Crystals that contain aluminium: density, minimum direct gap and volume per atom

For 11 crystals that contain aluminium, we calculated the density, minimum direct gap and volume per atom with AM05 in Quantum ESPRESSO, and the results are gathered in the table below.

| crystal | density (g/cm³) | minimum direct gap (eV) | volume per atom (Å³) |
|---|---|---|---|
| GaAlSb2 (P-4m2) | 4.877 | 0.498 | 28.96 |
| AlGaIn2AsP3 (Amm2) | 4.380 | 0.704 | 23.42 |
| Sc3AlN4 (C2/m) | 4.299 | 1.275 | 10.52 |
| Al4As3P (P-4m2) | 3.388 | 1.406 | 22.28 |
| Al4As3P (P3m1) | 3.376 | 1.698 | 22.36 |
| Sc2AlN3 (P-3m1) | 4.296 | 1.769 | 10.24 |
| Al4As3P (R3m) | 3.375 | 1.975 | 22.37 |
| BaZrAl2O6 (P4/mmm) | 5.977 | 2.122 | 10.52 |
| LaYAl2O6 (P4/mmm) | 6.037 | 3.469 | 10.39 |
| ScAl3N4 (P-43m) | 3.307 | 3.639 | 11.42 |
| ScAlO3 (R-3) | 4.055 | 4.741 | 9.82 |

The volume per atom ranges from 9.82 Å³ for ScAlO3 up to 28.96 Å³ for GaAlSb2. There is a general tendency for the volume per atom to be smaller in crystals whose minimum direct gap is larger. An exception appears with Al4As3P (R3m) and Sc3AlN4. The volume per atom of Al4As3P (R3m) is larger (22.37 Å³, against 10.52 Å³ for Sc3AlN4), even though Al4As3P (R3m) has the larger minimum direct gap (1.975 eV, against 1.275 eV).